The band gaps of 8 crystals that contain tin were obtained from revPBE calculations performed with Quantum ESPRESSO 7.5 and are collected in the table. The crystal structures had been relaxed beforehand with r2SCAN. The mean atomic mass was determined from the formula of each crystal, not from the calculations. With revPBE, band gaps are generally obtained smaller than the measured values.

| crystal | structure | mean atomic mass (u) | band gap (eV) |
|---|---|---|---|
| Sn2TeS | P4/mmm | 99 | 0.00 |
| SnSiO4 | Cmmm | 35 | 2.32 |
| SnSiO4 | F-43m | 35 | 3.14 |
| GeSnO4 | Cmmm | 43 | 1.21 |
| SiGeSn2O8 | Immm | 39 | 1.68 |
| SnSiO4 | P2_1/c | 35 | 2.31 |
| CuSn | R-3m | 91 | 0.00 |
| NaLaSn2O6 | Fm-3m | 50 | 1.67 |

When the crystals are divided according to whether they contain silicon, mean band gaps of 2.36 eV (for the 4 that do) and 0.72 eV (for the others) are found. A tendency is observed for the mean atomic mass to be lower where the band gap is larger. Not every pair fits. For NaLaSn2O6 the band gap is 1.67 eV and the mean atomic mass is 50 u. For GeSnO4 they are 1.21 eV and 43 u. The mean atomic mass of NaLaSn2O6 is higher, although its band gap is larger.